Calculations with r2SCAN in VASP gave volume per atom, formation energy and band gap for 9 crystals that contain fluorine, as tabulated below.

| crystal | structure | volume per atom (Å³) | formation energy (eV/atom) | band gap (eV) |
|---|---|---|---|---|
| Nb4TlO5F | P4/mmm | 13.4 | -2.3797 | 0.00 |
| K2CoF6 | Fm-3m | 14.8 | -2.4792 | 0.75 |
| YOF | P4/nmm | 13.3 | -4.2452 | 5.56 |
| NaCdCO3F | P-6m2 | 13.1 | -1.8552 | 2.88 |
| NaHgF2 | R-3m | 15.8 | -1.9389 | 0.00 |
| BeHgF3 | cubic perovskite | 10.6 | -2.0978 | 0.00 |
| SbF3 | Fm-3m | 11.0 | -2.0754 | 4.07 |
| VClF3 | cubic perovskite | 12.3 | -2.1669 | 0.00 |
| KCdGeO3F | P-6m2 | 17.2 | -1.6140 | 1.51 |

No clear link between band gap and volume per atom appears in these data.